## Electron affinity and minimum direct gap of single layers

The following table contains calculated values: the electron affinity and minimum direct gap of 7 single layers, obtained with r2SCAN in the unnamed code. Structural relaxation was carried out beforehand, with rVV10.

| crystal | electron affinity (eV) | minimum direct gap (eV) |
|---|---|---|
| SnS2 | 5.33 | 2.1 |
| PdS2 | 4.51 | 1.8 |
| Sc2TeSe2 | 4.62 | 1.7 |
| Ge2BrN | 4.43 | 1.4 |
| SnSe | 3.31 | 1.3 |
| Al2Ge2Se5 | 5.23 | 1.2 |
| AlB3P4 | 4.87 | 0.8 |

The electron affinity is largest for SnS2, at 5.33 eV, and smallest for SnSe, at 3.31 eV. The electron affinity does not follow the minimum direct gap in any evident way here.